**Crystals of space group Pm that contain oxygen: band gaps**

The values of band gaps in the table come from LAK calculations in VASP 6.6.1 on 13 crystals of space group Pm that contain oxygen. We take the crystal structures as relaxed with PBEsol and do not relax them again. The formula alone fixes the mean atomic mass, so the calculations do not affect it.

| crystal | mean atomic mass (u) | band gap (eV) |
|---|---|---|
| LiAgH2O2 | 24.8 | 0.3 |
| KAgH2O2 | 30.2 | 1.5 |
| CuSbS2O8 | 31.5 | 0.3 |
| AlGa3O6 | 33.2 | 3.3 |
| MgZn3O4 | 35.6 | 2.0 |
| HfSi2GeO8 | 36.3 | 2.8 |
| HfTi3O8 | 37.5 | 3.5 |
| HfTiV2O8 | 38.0 | 0.0 |
| TaNb2VO10 | 41.3 | 2.0 |
| MgZnCd2O4 | 47.3 | 1.2 |
| TaNbO5 | 50.6 | 2.3 |
| Ta3VO10 | 53.8 | 1.9 |
| Lu3AlO6 | 64.8 | 2.7 |

We find no clear link between the mean atomic mass and the band gap in this set. At 3.5 eV, the band gap of HfTi3O8 exceeds that of every other crystal here, and at 0.0 eV, the band gap of HfTiV2O8 falls below all the rest. A mean atomic mass of 37.5 u for HfTi3O8 and 38.0 u for HfTiV2O8 puts the two close together, but the band gap sets them apart: 3.5 eV against 0.0 eV.